The table below lists the maximum shift of a host atom and outward shift of the neighbours of 14 point defects in crystals that contain phosphorus. All values were calculated with r2SCAN in VASP.

```
crystal        crystal structure                                             defect  max. shift of a host atom (Å)  mean outward shift of neighbours (Å)
Ga2PN                       P3m1         Ga vacancy (next to 4 N), cell of 31 atoms                          0.256                                  0.23
AlInP2                     P-4m2                In-on-Al antisite, cell of 32 atoms                          0.141                                  0.14
In5SbAs3P                     Cm  Sb-on-As antisite (site 1 of 3), cell of 30 atoms                          0.157                                  0.13
SrCuP                   P6_3/mmc                 Cu-on-P antisite, cell of 24 atoms                          0.127                                  0.13
In6SbAs4P                     Pm  In-on-As antisite (site 4 of 4), cell of 24 atoms                          0.144                                  0.12
Al2PN                       R-3m                 Al-on-P antisite, cell of 28 atoms                          0.274                                  0.10
Al3In2P5                     R3m         Al vacancy (site 2 of 3), cell of 29 atoms                          0.157                                  0.09
B6P                         R-3m  B vacancy (next to 5 B and 1 P), cell of 27 atoms                          0.138                                  0.03
B12BiSb2As3P6                 Pm          B vacancy (site 7 of 9), cell of 23 atoms                          0.234                                 -0.02
Ga2In2AsP3                   R3m   P-on-Ga antisite (site 1 of 2), cell of 32 atoms                          0.151                                 -0.03
Al2In2P3N                   P3m1                        N vacancy, cell of 31 atoms                          0.480                                 -0.04
In3SbAsP                      Pm   P-on-As antisite (site 2 of 2), cell of 24 atoms                          0.067                                 -0.05
GaP                    rock salt                 P-on-Ga antisite, cell of 32 atoms                          0.123                                 -0.12
In3AsP2                     P3m1          P vacancy (site 1 of 2), cell of 23 atoms                          0.676                                 -0.19
```

Between the outward shift of the neighbours and the maximum shift of a host atom, no consistent trend can be seen here. No crystal here exceeds the Ga vacancy in Ga2PN in outward shift of the neighbours, which reaches 0.23 Å, and none falls below the P vacancy in In3AsP2, which comes to -0.19 Å.